The table that follows gives calculated values of Young's modulus, density and bulk modulus for 16 crystals that contain oxygen. All calculations were run in MACE with MACE-MPA-0+D3(BJ).

```
crystal	structure	Young's modulus (GPa)	density (g/cm³)	bulk modulus (GPa)
VAsO5	Pmn2_1	72	3.72	54.5
Cs2MgS2O6	R-3m	59	4.05	45.2
HfO2	P4_2/nmc	156	10.57	185.6
Ba2TiPbO6	P4/mmm	197	7.22	139.3
ZrHfTi6O16	P1	126	4.57	164.0
Lu2GaInO6	R3	179	8.50	163.8
TiPbSeO2	P4/mmm	141	7.51	108.4
NbAlSi2O8	I-4m2	95	4.24	242.6
AlHO2	Pmn2_1	323	3.51	148.3
ScGa2InO6	Cm	68	5.53	111.5
Sr2ZrSnO6	C2/m	195	5.80	151.6
MgZnSi2O6	R3	255	4.48	196.9
SnSiO4	C222_1	27	3.66	9.4
AlFeBi2O6	R3	142	8.27	110.4
CdO	wurtzite	44	6.41	96.3
SrZrO3	P4/mbm	225	5.32	149.8
```

The highest density in the table, 10.57 g/cm³, belongs to HfO2, whereas AlHO2 has the lowest, 3.51 g/cm³. No clear relation between bulk modulus and density emerges from this table.

Averaged over the 3 crystals that contain silicon, the density is 4.13 g/cm³, whereas the others average 6.23 g/cm³. Between ZrHfTi6O16 and Lu2GaInO6, the bulk modulus hardly differs (164.0 GPa compared with 163.8 GPa), while the density differs markedly (4.57 g/cm³ compared with 8.50 g/cm³).